The table lists the calculated density of states near the Fermi level and net spin moment per atom of 10 films that contain cobalt, obtained at the r2SCAN level with the unnamed plane-wave code.

```
crystal             crystal structure                     film  DOS within 0.2 eV of the Fermi level (states/eV per atom)  net moment per atom (μB)
Ga3CoPt2(001)                       –   8 Å, Co at the surface                                                        0.3                     0.274
CoCuSn4(101)                   P4/mmm                    3.6 Å                                                        0.6                     0.364
TaAlCo2(110)                  Heusler                    4.2 Å                                                        0.8                     0.424
Zn2Co3Pt15(111)                     –  11 Å, Zn at the surface                                                        0.9                     0.480
TiCoGe(10-10)                   P-62m                   15.8 Å                                                        0.4                     0.557
AlCo3Cu5(100)                       –   8 Å, Co at the surface                                                        0.5                     0.643
Mn5Al3Co10Sn2(110)                  –  10 Å, Sn at the surface                                                        0.5                     1.231
Co3Ni2Pt(001)                I4_1/amd                   10.5 Å                                                        0.9                     1.302
MnAlCo2(110)                  Heusler                    8.0 Å                                                        0.5                     1.354
FeCo(110)                           –  10 Å, Fe at the surface                                                        0.4                     2.347
```

No clear link between the density of states near the Fermi level and the net spin moment per atom emerged from these values.